**Computed maximum atomic spin moments in a set of crystals of space group Im-3 that contain oxygen**

The table below lists maximum atomic spin moments for 10 crystals of space group Im-3 that contain oxygen, calculated with r2SCAN in VASP 6.6.1. The structures used were those relaxed previously with PBE+U, a separate method. The mean atomic mass in the table is not a result of the calculations. It follows directly from the chemical formula.

| crystal | max. spin moment of an atom (μB) | mean atomic mass (u) |
|---|---|---|
| MgNi3Ir4O12 | 1.65 | 58.06 |
| Mn4Fe3AgO12 | 4.04 | 34.36 |
| LiCr7O12 | 2.99 | 28.15 |
| CaCr4Cu3O12 | 2.57 | 31.53 |
| CaCr3Ni4O12 | 2.85 | 31.14 |
| SrMn4Ni3O12 | 3.05 | 33.77 |
| Mn4Cr3PbO12 | 3.62 | 38.75 |
| CaMn4Ni3O12 | 2.78 | 31.39 |
| LaMn4Co3O12 | 3.48 | 36.37 |
| MgMn4Ni3O12 | 2.77 | 30.61 |

The largest maximum atomic spin moment in the table is that of Mn4Fe3AgO12, at 4.04 μB, and the smallest is that of MgNi3Ir4O12, at 1.65 μB. Within this set, the mean atomic mass gives no clear indication of the maximum atomic spin moment.